Outward shift of the neighbours, maximum shift of a host atom and defect formation energy across point defects in crystals that contain tin

The table lists outward shift of the neighbours, maximum shift of a host atom and defect formation energy for 17 point defects in crystals that contain tin, calculated with PBE in VASP.

\begin{tabular}{lrrrrr}
\hline
crystal & crystal structure & defect & mean outward shift of neighbours (Å) & max. shift of a host atom (Å) & defect formation energy (eV) \\
\hline
InPdSn & P3m1 & Sn vacancy, cell of 26 atoms & -0.39 & 0.8 & 0.4 \\
SnPb5Se2S4 & C2/m & Sn-on-Se antisite, cell of 24 atoms & 0.00 & 0.5 & 2.5 \\
GeSn3O8 & Pmm2 & Sn vacancy (site 6 of 6), cell of 23 atoms & 0.07 & 0.4 & 11.2 \\
Sr2TiSnO6 & C2/m & O vacancy (5-fold site), cell of 29 atoms & -0.09 & 0.4 & 3.8 \\
MgSnBi2 & R3m & Mg-on-Sn antisite, cell of 28 atoms & -0.03 & 0.4 & 0.3 \\
Mg4SiSnO8 & F-43m & Si-on-Mg antisite, cell of 28 atoms & -0.02 & 0.2 & 3.9 \\
HfGe2SnO8 & C222 & Sn-on-Ge antisite, cell of 36 atoms & 0.11 & 0.2 & -0.1 \\
Zn2HgSn3P6 & P-4m2 & Hg-on-Zn antisite, cell of 24 atoms & 0.14 & 0.2 & 1.0 \\
Si7Sn & P-4m2 & Si vacancy (site 3 of 4), cell of 31 atoms & -0.13 & 0.2 & 3.4 \\
Si5Sn & P31m & Si vacancy (site 5 of 5), cell of 35 atoms & -0.03 & 0.2 & 3.2 \\
MgSnN2 & P3m1 & N vacancy (next to 1 Mg and 3 Sn), −2\% biaxial strain in the (0001) plane, cell of 35 atoms & -0.03 & 0.1 & 1.5 \\
SnO2 & Cmmm & O vacancy (site 1 of 2), −2.4\% biaxial strain in the (110) plane, cell of 23 atoms & -0.11 & 0.1 & 3.6 \\
SiGeSn2O8 & Pmmm & Ge-on-Sn antisite (site 2 of 2), cell of 24 atoms & -0.09 & 0.1 & 0.3 \\
In2Ag4SnSb & Pmm2 & Sb-on-Sn antisite, cell of 32 atoms & -0.01 & 0.1 & 0.1 \\
Cu2ZnSnS4 & I-4 & Cu vacancy (site 1 of 2), cell of 31 atoms & -0.03 & 0.1 & 0.8 \\
ZnSnN2 & R3m & Zn-on-Sn antisite, cell of 28 atoms & -0.02 & 0.1 & 0.9 \\
Si3Ge2SnN8 & Pm & N vacancy (site 8 of 8), cell of 27 atoms & 0.02 & 0.0 & 5.1 \\
\hline
\end{tabular}

There is no evident relation between the maximum shift of a host atom and the outward shift of the neighbours among the crystals listed. Of the crystals listed, the Hg-on-Zn antisite in Zn2HgSn3P6 has the largest outward shift of the neighbours (0.14 Å) and the Sn vacancy in InPdSn the smallest outward shift of the neighbours (-0.39 Å). The defects are neutral, and their energies are for atoms exchanged with the pure elements.